### Point defects in crystals that contain sulfur: maximum shift of a host atom, outward shift of the neighbours and defect formation energy

Here we give the maximum shift of a host atom, outward shift of the neighbours and defect formation energy of 19 point defects in crystals that contain sulfur. The values come from r2SCAN+D3(BJ) calculations in VASP 6.6.1.

| crystal | crystal structure | defect | max. shift of a host atom (Å) | mean outward shift of neighbours (Å) | defect formation energy (eV) |
|---|---|---|---|---|---|
| Ga3InS4 | P3m1 | In vacancy, cell of 31 atoms | 1.23 | 0.11 | 3.684 |
| TiMoS4 | P-6m2 | S vacancy (next to 3 Ti), cell of 23 atoms | 0.68 | 0.24 | 1.660 |
| Hf2Pt2SeS7 | Cm | S vacancy (site 3 of 7), cell of 23 atoms | 0.65 | 0.24 | 2.028 |
| VMoS4 | P-6m2 | V vacancy, cell of 23 atoms | 0.62 | 0.11 | 5.289 |
| Mo3SnS8 | P-6m2 | Mo vacancy (site 2 of 2), cell of 35 atoms | 0.33 | 0.06 | 6.109 |
| Zr2Pt3Se7S3 | P3m1 | Pt vacancy (site 1 of 3), cell of 44 atoms | 0.24 | 0.11 | 4.448 |
| SbS | P-3m1 | Sb-on-S antisite (site 3 of 3), cell of 36 atoms | 0.24 | 0.06 | 1.070 |
| ScTaS6 | Pm | Sc vacancy, cell of 31 atoms | 0.23 | -0.09 | 7.175 |
| W2Se3S | P-6m2 | Se-on-W antisite (site 1 of 3), cell of 36 atoms | 0.18 | 0.13 | 5.281 |
| TiMoSeS3 | P3m1 | S-on-Mo antisite, cell of 24 atoms | 0.13 | 0.09 | 5.955 |
| ZrTaS4 | P2/m | Ta-on-Zr antisite, cell of 24 atoms | 0.12 | -0.06 | 1.831 |
| GeSnSe3S | P3m1 | Sn-on-Ge antisite, cell of 24 atoms | 0.10 | 0.09 | -0.725 |
| WSeS | Pm | S vacancy (site 2 of 4), cell of 23 atoms | 0.09 | -0.05 | 3.609 |
| SnS2 | CdI2 type | Sn vacancy, cell of 26 atoms | 0.07 | -0.07 | 6.389 |
| TiSnSeS3 | P3m1 | Se-on-Sn antisite, cell of 24 atoms | 0.05 | -0.02 | 2.031 |
| W3MoSe7S | P3m1 | W vacancy (site 2 of 3), cell of 35 atoms | 0.03 | 0.00 | 5.116 |
| TaWSe2S2 | P3m1 | Ta-on-W antisite, cell of 24 atoms | 0.03 | 0.02 | -0.946 |
| NbMo3S8 | Pmm2 | Nb-on-Mo antisite (site 2 of 3), cell of 24 atoms | 0.03 | 0.03 | -0.611 |
| Sn4SeS7 | Cm | Se-on-Sn antisite (site 3 of 4), cell of 24 atoms | 0.02 | -0.02 | 2.651 |

The defect formation energy does not follow the maximum shift of a host atom in any clear way here. The defects are neutral. Their energies are for atoms exchanged with the pure elements.